Here we collect the volume per atom and maximum atomic spin moment of 10 crystals that contain aluminium. The values come from calculations with PBE, run in VASP. The column for mean atomic mass does not come from the calculations. It is taken from the formula.

| crystal | volume per atom (Å³) | mean atomic mass (u) | max. spin moment of an atom (μB) |
|---|---|---|---|
| AlCoCuPt (P4mm) | 12.95 | 86.14 | 1.0 |
| Mn3Al6NiCu2 (P2/m) | 12.98 | 42.71 | 2.2 |
| TiAl2Co2W (P-4m2) | 13.44 | 67.26 | 0.3 |
| Al18Co5Ni2Ru (Cm) | 14.12 | 38.42 | 0.0 |
| Al3NiMo12 (Pmmm) | 15.13 | 80.69 | 0.0 |
| YMnAl9Fe2 (C2/m) | 15.23 | 38.34 | 1.4 |
| LuAl9Ni3 (R32) | 15.97 | 45.68 | 0.0 |
| Ti10Al4NiSb (I422) | 16.83 | 47.94 | 0.0 |
| Mg3Al9FeAs5 (P-62m) | 17.95 | 41.46 | 0.0 |
| La7Mn2Al (P4/mbm) | 30.65 | 110.92 | 3.0 |

There is no clear trend between the mean atomic mass and the maximum atomic spin moment among these crystals.